The table below lists the Poisson's ratio, shear modulus and minimum direct gap of 16 crystals that contain lead, all calculated with rVV10 in the unnamed code.

```
crystal,structure,Poisson's ratio,shear modulus (GPa),minimum direct gap (eV)
PbCl2,P3m1,0.3361,8,2.8
TiSnPb2O6,P4mm,0.2920,36,2.3
PbBr2,P3m1,0.3230,7,2.2
PbI2,P3m1,0.3073,8,2.0
Pb3I5Br,P3m1,0.3182,7,1.9
SnPb2I6,P-3m1,0.3014,8,1.8
GePbI2Br2,P2/m,0.2956,9,1.8
ZnPb2H6,P2_1/c,0.2608,10,1.7
PbHCl2,P2_1/c,0.3209,6,1.2
CdPbPF,P4/nmm,0.3826,14,1.0
Sc2PbTe4,R-3m,0.2778,17,1.0
PbTe,rock salt,0.2513,24,0.8
PbS,rock salt,0.2672,31,0.4
PbAs2Te2S2,R-3m,0.2567,23,0.4
PbBi2Te2S2,R-3m,0.2644,21,0.3
PbAs2Te2Se2,R-3m,0.2515,24,0.2
```

Of all the crystals listed, PbCl2 has the largest minimum direct gap (2.8 eV) and PbAs2Te2Se2 the smallest (0.2 eV). The minimum direct gap and the Poisson's ratio tend to move together. A larger minimum direct gap usually comes with a higher Poisson's ratio, but not in every case.

TiSnPb2O6 does not fit this tendency: its minimum direct gap is larger than that of CdPbPF (2.3 eV against 1.0 eV), yet its Poisson's ratio is lower (0.2920 against 0.3826). Grouping by whether they contain sulfur, we find a mean minimum direct gap of 0.4 eV for the 3 that do and 1.6 eV for those that do not. The series PbCl2 2.8 eV, PbBr2 2.2 eV, PbI2 2.0 eV replaces one element by the next one down its group, and the minimum direct gap drops at every step.